## Films with (100) faces that contain phosphorus and their surface energy and mean nearest-neighbour distance

The following table gives calculated values for the surface energy and mean nearest-neighbour distance of 12 films with (100) faces that contain phosphorus. All values come from SevenNet-l3i5 calculations performed in SevenNet.

\begin{tabular}{lrrrr}
\hline
crystal & crystal structure & film & surface energy (J/m²) & mean nearest-neighbour distance (Å) \\
\hline
Al2Ga3Sb4P(100) & Imm2 & 6.4 Å & 0.476 & 2.564 \\
SrSnP(100) & P4/nmm & 8.6 Å & 0.567 & 2.640 \\
Ga3AsP2(100) & I-4m2 & 7.8 Å & 0.647 & 2.365 \\
Al2Ga3AsP4(100) & Imm2 & 7.9 Å & 0.756 & 2.358 \\
Al2GaAsP2(100) & Imm2 & 11.7 Å & 0.767 & 2.375 \\
AlGa2P3(100) & I-4m2 & 7.7 Å & 0.771 & 2.344 \\
AlGa4P5(100) & Imm2 & 5.8 Å & 0.795 & 2.354 \\
NaMnP(100) & P4/nmm & 5.6 Å & 0.868 & 2.501 \\
CoP(100) & Pnma & 7.5 Å & 1.745 & 2.199 \\
Co2ReWP2(100) & Pmn2\_1 & 3.8 Å & 1.830 & 2.317 \\
MnCo2WP2(100) & Pmn2\_1 & 3.5 Å & 2.135 & 2.273 \\
CrP(100) & Pnma & 8.0 Å & 2.480 & 2.274 \\
\hline
\end{tabular}

As a rule, those crystals whose surface energy is higher have a mean nearest-neighbour distance that is smaller. Not every pair follows the trend. NaMnP(100), whose surface energy is higher than that of Al2Ga3AsP4(100) (0.868 J/m² versus 0.756 J/m²), has a mean nearest-neighbour distance of 2.501 Å, which is larger than the 2.358 Å found for Al2Ga3AsP4(100). At the upper end of the range of mean nearest-neighbour distances stands SrSnP(100) with 2.640 Å, and at the lower end CoP(100) with 2.199 Å.